### Crystals that contain tin: density and volume per atom

Calculated values of density and volume per atom follow for 11 crystals that contain tin. Method: PET-OMat-S. Program: UPET. Mean atomic mass is included for reference. It is derived from the formula alone.

```
crystal    structure  mean atomic mass (u)  density (g/cm³)  volume per atom (Å³)
Ti2SnPbO6     P4/mmm                    52            6.922                12.418
Ti2CdSnO6         R3                    42            5.397                13.010
TlSn2SbO6       Amm2                    66            7.617                14.379
FeSn2         I4/mcm                    98            8.455                19.198
Si7Sn           P3m1                    39            2.962                22.094
GeSn2C        Pmn2_1                    81            6.003                22.272
Si5Sn4C           Cm                    63            4.514                23.076
Si8GeSn6C         Cm                    64            4.368                24.272
SnBi       CsCl type                   164            9.179                29.640
SnBi           I-4m2                   164            8.575                31.730
GeSn3Pb4          P2                   157            6.817                38.290
```

In most cases, a larger volume per atom goes with a higher mean atomic mass. Compare Si5Sn4C and FeSn2. Volume per atom: 23.076 Å³ and 19.198 Å³. Mean atomic mass: 63 u and 98 u. So Si5Sn4C has the larger volume per atom but the lower mean atomic mass.

GeSn3Pb4 has the largest volume per atom in the table, at 38.290 Å³. Ti2SnPbO6 has the smallest, at 12.418 Å³. For crystals that contain oxygen (3 of them), the average volume per atom is 13.269 Å³. For the others it is 26.322 Å³.